Here we turn to 7 crystals that contain thallium, whose volume per atom, band gap, bulk modulus and shear modulus were calculated with r2SCAN+rVV10. All calculations were made in VASP, and the table below sets out the results.

<table>
<tr><th>crystal</th><th>structure</th><th>volume per atom (Å³)</th><th>band gap (eV)</th><th>bulk modulus (GPa)</th><th>shear modulus (GPa)</th></tr>
<tr><td>AlTlSe2</td><td>I4/mcm</td><td>25.9</td><td>0.8</td><td>35</td><td>18.3</td></tr>
<tr><td>AlGaTl2Se4</td><td>I-42m</td><td>25.9</td><td>0.8</td><td>35</td><td>17.3</td></tr>
<tr><td>GaTlSe2</td><td>I4/mcm</td><td>25.9</td><td>0.7</td><td>35</td><td>16.1</td></tr>
<tr><td>Tl2Te5</td><td>I4/m</td><td>35.1</td><td>0.3</td><td>21</td><td>14.4</td></tr>
<tr><td>TlI</td><td>CsCl type</td><td>36.9</td><td>1.9</td><td>23</td><td>10.3</td></tr>
<tr><td>TlI</td><td>Cmcm</td><td>38.5</td><td>2.4</td><td>18</td><td>8.2</td></tr>
<tr><td>TlI</td><td>rock salt</td><td>42.3</td><td>2.3</td><td>18</td><td>6.7</td></tr>
</table>

On the whole, the volume per atom is smaller where the shear modulus is higher. This is a tendency, not a strict law.